### Gallium-doped crystals and their maximum atomic spin moment and maximum gap near the Fermi level

Below are 9 gallium-doped crystals. For each, the maximum atomic spin moment and maximum gap near the Fermi level are given. The values come from PBEsol calculations in SIESTA 5.4.2. Before these calculations, the structures were relaxed with PBE.

```json
[
  {"crystal": "CdPtF6", "crystal structure": "R-3", "defect": "Ga-doped, cell of 32 atoms", "max. spin moment of an atom (μB)": 0.69, "max. gap near the Fermi level (eV)": 0.528},
  {"crystal": "SnF2", "crystal structure": "P4_12_12", "defect": "Ga-doped, cell of 24 atoms", "max. spin moment of an atom (μB)": 0.56, "max. gap near the Fermi level (eV)": 1.309},
  {"crystal": "GeSnSe4", "crystal structure": "I-4", "defect": "Ga-doped, cell of 30 atoms", "max. spin moment of an atom (μB)": 0.11, "max. gap near the Fermi level (eV)": 1.313},
  {"crystal": "Mg2SiSnN4", "crystal structure": "I-4", "defect": "Ga-doped, cell of 32 atoms", "max. spin moment of an atom (μB)": 0.10, "max. gap near the Fermi level (eV)": 2.205},
  {"crystal": "ZrHfGe2O8", "crystal structure": "I-4", "defect": "Ga-doped, cell of 24 atoms", "max. spin moment of an atom (μB)": 0.11, "max. gap near the Fermi level (eV)": 3.778},
  {"crystal": "ZrHfSi2O8", "crystal structure": "I-4", "defect": "Ga-doped, cell of 24 atoms", "max. spin moment of an atom (μB)": 0.11, "max. gap near the Fermi level (eV)": 4.167},
  {"crystal": "Si3GeO8", "crystal structure": "P-4", "defect": "Ga-doped, cell of 24 atoms", "max. spin moment of an atom (μB)": 0.41, "max. gap near the Fermi level (eV)": 4.244},
  {"crystal": "MgHfSi2O7", "crystal structure": "C2", "defect": "Ga-doped, cell of 33 atoms", "max. spin moment of an atom (μB)": 0.14, "max. gap near the Fermi level (eV)": 4.619},
  {"crystal": "SiO2", "crystal structure": "P3_121", "defect": "Ga-doped, cell of 27 atoms", "max. spin moment of an atom (μB)": 0.17, "max. gap near the Fermi level (eV)": 5.005}
]
```

The maximum atomic spin moment does not predict the maximum gap near the Fermi level here. No clear tendency is visible. The maximum atomic spin moment is largest for Ga-doped CdPtF6, 0.69 μB, and smallest for Ga-doped Mg2SiSnN4, 0.10 μB.